### Gallium vacancies in crystals that contain arsenic: maximum shift of a host atom and outward shift of the neighbours

The maximum shift of a host atom and outward shift of the neighbours shown here for 11 gallium vacancies in crystals that contain arsenic come from PBE calculations run in GPAW 26.7.0.

| crystal | crystal structure | defect | max. shift of a host atom (Å) | mean outward shift of neighbours (Å) |
|---|---|---|---|---|
| AlGa2As2P | Pm | Ga vacancy (site 2 of 4), cell of 23 atoms | 0.19 | −0.142 |
| Ga3AlAs4 | P3m1 | Ga vacancy (site 2 of 3), cell of 31 atoms | 0.19 | −0.177 |
| AlGa7As8 | Cm | Ga vacancy (site 4 of 5), cell of 31 atoms | 0.24 | −0.176 |
| Ga4SbAs3 | R3m | Ga vacancy (site 3 of 4), cell of 31 atoms | 0.26 | −0.199 |
| Ga5In2As7 | Cm | Ga vacancy (site 3 of 5), cell of 27 atoms | 0.28 | −0.218 |
| AlGa5As6 | P3m1 | Ga vacancy (site 2 of 5), cell of 35 atoms | 0.29 | −0.251 |
| Al3Ga5As8 | P3m1 | Ga vacancy (site 3 of 5), cell of 47 atoms | 0.34 | −0.225 |
| AlGa2Sb2As | Cm | Ga vacancy (site 3 of 4), cell of 35 atoms | 0.37 | −0.285 |
| Ga2SbAs | P3m1 | Ga vacancy (next to 1 As and 3 Sb), cell of 35 atoms | 0.39 | −0.360 |
| AlGaSbAs | R3m | Ga vacancy, +0.8% biaxial strain in the (0001) plane, cell of 27 atoms | 0.42 | −0.335 |
| GaIn2As3 | P3m1 | Ga vacancy, cell of 23 atoms | 0.48 | −0.196 |

Crystals with a larger maximum shift of a host atom mostly have a smaller outward shift of the neighbours. The Ga vacancy in GaIn2As3 and the Ga vacancy in AlGa5As6 go against this tendency. The maximum shift of a host atom of the Ga vacancy in GaIn2As3 is larger (0.48 Å against 0.29 Å), but its outward shift of the neighbours is larger (−0.196 Å against −0.251 Å).